For 10 crystals of three elements, the density and volume per atom below were calculated with revPBE in VASP 6.6.1. Unlike the other columns, the mean atomic mass comes from the formula, not from the calculations.

| crystal | mean atomic mass (u) | density (g/cm³) | volume per atom (Å³) |
|---|---|---|---|
| BaZrO3 (cubic perovskite) | 55.3 | 5.9 | 15.46 |
| KFeF3 (cubic perovskite) | 30.4 | 3.4 | 15.06 |
| CsPbCl3 (cubic perovskite) | 89.3 | 3.7 | 39.63 |
| Li2FeS2 (P-3m1) | 26.8 | 2.8 | 15.71 |
| Ti3AlC (Pm-3m) | 36.5 | 4.1 | 14.82 |
| LaRhGe3 (I4mm) | 91.9 | 7.4 | 20.55 |
| Zr3TiN4 (P4/mmm) | 47.2 | 6.7 | 11.74 |
| HfSiO4 (I4_1/amd) | 45.1 | 6.7 | 11.12 |
| CsSnI3 (R3m) | 126.5 | 3.5 | 59.51 |
| CaCuBr (P4/nmm) | 61.2 | 3.7 | 27.56 |

As a tendency, the volume per atom is larger where the mean atomic mass is higher. Zr3TiN4 breaks this tendency: its mean atomic mass is higher than that of Li2FeS2 (47.2 u against 26.8 u), yet its volume per atom is smaller (11.74 Å³ against 15.71 Å³).